Table of surface energy, mean nearest-neighbour distance and electron affinity: films that contain sodium

LDA calculations in SIESTA 5.4.2 gave the surface energy, mean nearest-neighbour distance and electron affinity listed here for 7 films that contain sodium.

```
crystal        crystal structure    film  surface energy (J/m²)  mean nearest-neighbour distance (Å)  electron affinity (eV)
NaCl(001)              rock salt   8.4 Å                   0.28                                2.721                     1.3
Na3Bi(0001)             P6_3/mmc  14.4 Å                   0.35                                3.086                     2.5
Na3P(0001)              P6_3/mmc  13.2 Å                   0.44                                2.830                     1.8
NaTlF2(11-20)               R-3m   7.0 Å                   0.48                                2.268                     2.2
NaBiF4(11-20)               R-3m   4.0 Å                   0.49                                2.208                     2.7
Na2Te(311)          antifluorite   8.7 Å                   0.57                                2.893                     2.5
NaSnP(11-20)              P6_3mc   3.8 Å                   0.64                                2.582                     3.1
```

NaSnP(11-20) has the largest electron affinity in the table, 3.1 eV, and NaCl(001) the smallest, 1.3 eV. The surface energy mostly rises with the electron affinity: a larger electron affinity tends to come with a higher surface energy. Compare Na3Bi(0001) and NaTlF2(11-20): the electron affinity is 2.5 eV against 2.2 eV, so larger for Na3Bi(0001), but the surface energy of Na3Bi(0001), 0.35 J/m², is lower than the 0.48 J/m² of NaTlF2(11-20).